The workflow computed band gaps for 12 crystals of space group P-3m1. It used G0W0@PBE as the method and VASP 6.6.1 as the program. The results are collected in the following table. The structures used here come from a prior relaxation with PBEsol. The column for mean atomic mass does not come from the calculations. It is derived from the formula of each crystal.

```
crystal    band gap (eV)  mean atomic mass (u)
MgB2C2              2.88                  14.0
Al2GaN3             4.26                  27.6
Al2GaInO6           4.57                  33.5
K2PtF6              6.58                  43.0
Mg3As2              1.30                  44.6
CaZn2P2             1.56                  46.6
CaZn2As2            1.08                  64.1
KAgBr2              3.94                  76.7
In2AuCl3            1.83                  88.8
Cs3BrCl2            7.19                  91.6
BaAg2Se2            1.23                 102.2
CsRbI2              6.08                 118.0
```

Knowing the band gap of a crystal in this table says little about its mean atomic mass. The largest band gap in the table is that of Cs3BrCl2, 7.19 eV. The smallest is that of CaZn2As2, 1.08 eV.